This page collects defect formation energy, maximum shift of a host atom and outward shift of the neighbours for 8 germanium vacancies. All values come from LDA calculations in Quantum ESPRESSO 7.5.

```
crystal    crystal structure                                       defect  defect formation energy (eV)  max. shift of a host atom (Å)  mean outward shift of neighbours (Å)
Mo3Ge                  Pm-3n                 Ge vacancy, cell of 31 atoms                           2.2                           0.05                                  -0.1
Ge2SiN4                   Pm   Ge vacancy (site 3 of 4), cell of 27 atoms                           9.8                           0.17                                   0.0
Nb5Ge3                I4/mcm  Ge vacancy (10-fold site), cell of 31 atoms                           3.2                           0.07                                   0.0
V3Ge                   Pm-3n                 Ge vacancy, cell of 31 atoms                           3.4                           0.03                                   0.0
SiGeSnN4              P2_1/m                 Ge vacancy, cell of 27 atoms                          10.0                           0.28                                   0.0
GeO2                P4_2/mnm                 Ge vacancy, cell of 23 atoms                           6.1                           0.09                                   0.1
Si2GeN4                  R3m   Ge vacancy (4-fold site), cell of 27 atoms                           8.8                           0.15                                   0.1
MgGePb2N4                I-4                 Ge vacancy, cell of 31 atoms                           5.3                           0.33                                   0.3
```

As a rule, where the defect formation energy is higher, the maximum shift of a host atom is larger too. One departure is seen for the Ge vacancy in Ge2SiN4, whose defect formation energy of 9.8 eV is higher than the 5.3 eV of the Ge vacancy in MgGePb2N4, while its maximum shift of a host atom of 0.17 Å is smaller than the 0.33 Å of the Ge vacancy in MgGePb2N4. A mean maximum shift of a host atom of 0.23 Å holds for the 4 crystals that contain nitrogen, against 0.06 Å for the remaining ones. All defects here carry no charge. We take their energies for atoms exchanged with the pure elements.